Calculated effective electron mass and band gap of crystals that contain oxygen

For this screening we calculated the effective electron mass and band gap of 13 crystals that contain oxygen using PBE as implemented in Quantum ESPRESSO, and the results are collected in the table. The mean atomic mass in the table is not a calculated result but follows directly from each formula.

```
crystal             electron mass (mₑ)  band gap (eV)  mean atomic mass (u)
ScAlGa2O6 (P-6m2)                0.277          2.434                    31
CaZrO3 (Pnma)                    0.847          4.010                    36
Li2WGeO6 (R-3)                   0.838          2.670                    37
AlGa2P3O12 (C2)                  0.581          4.660                    25
KAs2HO6 (P2_1/c)                 0.559          2.738                    29
Sc2O3 (P-3m1)                    0.948          3.447                    28
Na2AlGaSi4O12 (C2)               0.448          4.648                    22
BaSrTi2O6 (Imm2)                 0.768          2.222                    42
SiPb2O4 (I4/mmm)                 0.332          1.327                    72
CaZrO3 (P4mm)                    0.702          3.565                    36
Ba2TiPbO6 (Amm2)                 0.758          0.582                    63
ZrHfSn2O8 (P222)                 0.444          2.819                    53
Zr2HfSiO8 (P-4m2)                0.409          1.691                    43
```

At the top of the range, the band gap of AlGa2P3O12 is largest, at 4.660 eV. At the bottom sits Ba2TiPbO6, with 0.582 eV. There is a general tendency for a higher mean atomic mass to come with a smaller band gap, with some exceptions. Not every crystal fits, though. ZrHfSn2O8 has a mean atomic mass of 53 u against 31 u for ScAlGa2O6, but its band gap, at 2.819 eV, is larger than the 2.434 eV of ScAlGa2O6. For the 3 entries that contain gallium, the mean band gap comes to 3.914 eV, while the remaining crystals average 2.507 eV.